The values of minimum direct gap and mean nearest-neighbour distance below were calculated, not measured. They cover 10 crystals that contain aluminium and were obtained with PBEsol in SIESTA 5.4.2.

\begin{tabular}{lrrr}
\hline
crystal & structure & minimum direct gap (eV) & mean nearest-neighbour distance (Å) \\
\hline
InAlSb2 & P-4m2 & 0.507 & 2.726 \\
LiAlO2 & R3m & 1.957 & 1.776 \\
LaAlO3 & Imma & 3.784 & 2.017 \\
YScAl2O6 & P-3m1 & 4.144 & 1.927 \\
NbAlO4 & P2\_1/c & 2.136 & 1.920 \\
BaAlGeH & P3m1 & 1.215 & 2.157 \\
Al3In2N5 & R3m & 1.063 & 1.940 \\
InAlSb2 & R3m & 0.416 & 2.716 \\
Al2GaIn2N5 & R3m & 0.728 & 1.957 \\
AlBP2 & P-4m2 & 0.639 & 2.121 \\
\hline
\end{tabular}

The largest minimum direct gap belongs to YScAl2O6. The smallest belongs to InAlSb2 (R3m). Where the mean nearest-neighbour distance is larger, the minimum direct gap is usually smaller.

LaAlO3 and LiAlO2 go against the tendency. The mean nearest-neighbour distance is larger for LaAlO3, at 2.017 Å against 1.776 Å. Its minimum direct gap is still larger, at 3.784 eV against 1.957 eV. BaAlGeH and Al2GaIn2N5 form one more exception. BaAlGeH has the larger mean nearest-neighbour distance of the two, 2.157 Å against 1.957 Å. Its minimum direct gap is larger all the same, 1.215 eV against 0.728 eV. The mean minimum direct gap is 3.005 eV among the 4 crystals that contain oxygen. It is 0.761 eV among the others.